Crystals that contain fluorine, with electronic permittivity and minimum direct gap

We calculated the electronic permittivity and minimum direct gap of 6 crystals that contain fluorine with PW91, using VASP 6.6.1. The table collects the results. The geometries come from an earlier relaxation with PBEsol, not from the method used for the values. The mean atomic mass is not a calculated result. It follows from the formula.

```
crystal              electronic relative permittivity  mean atomic mass (u)  minimum direct gap (eV)
ZnHF (half-Heusler)                               5.1                    28                      2.1
CdHF (half-Heusler)                               4.8                    44                      2.3
BaHF (half-Heusler)                               2.9                    52                      3.9
SrHF (half-Heusler)                               2.8                    36                      4.8
CaPbF4 (R-3m)                                     2.8                    54                      4.9
SrCaF4 (R-3m)                                     2.3                    34                      7.3
```

The electronic permittivity ranges from 2.3 for SrCaF4 up to 5.1 for ZnHF. Crystals with a higher electronic permittivity mostly have a smaller minimum direct gap.